Below are formation energy and volume per atom for 8 crystals that contain silver. The values come from PBEsol calculations run in the unnamed plane-wave code.

| crystal | structure | formation energy (eV/atom) | volume per atom (Å³) |
|---|---|---|---|
| Ni3Ag3Sb2 | P4mm | 0.0304 | 15.554 |
| Al3Cu3Ag | R3m | 0.0278 | 14.115 |
| CuAg2Sn | Pmm2 | 0.0159 | 16.817 |
| Ni5AgAu7Sn3 | Amm2 | 0.0150 | 15.797 |
| Zr4Ti4Cu3Ag | I4mm | -0.0552 | 17.252 |
| Zr3Ag3Hg2 | Pmm2 | -0.0570 | 19.460 |
| In2NiAg | C2/m | -0.0813 | 19.288 |
| BaAg2Ge2 | I4/mmm | -0.3828 | 22.116 |

BaAg2Ge2 has the largest volume per atom in the table, 22.116 Å³. Al3Cu3Ag has the smallest, 14.115 Å³. Mostly, the formation energy is lower in crystals whose volume per atom is larger. The tendency does not always hold. For Ni3Ag3Sb2, the volume per atom is larger than for Al3Cu3Ag (15.554 Å³ against 14.115 Å³), and still its formation energy is higher (0.0304 eV/atom against 0.0278 eV/atom). Averaged over the 3 crystals that contain copper, the volume per atom comes to 16.061 Å³. Over the others it comes to 18.443 Å³.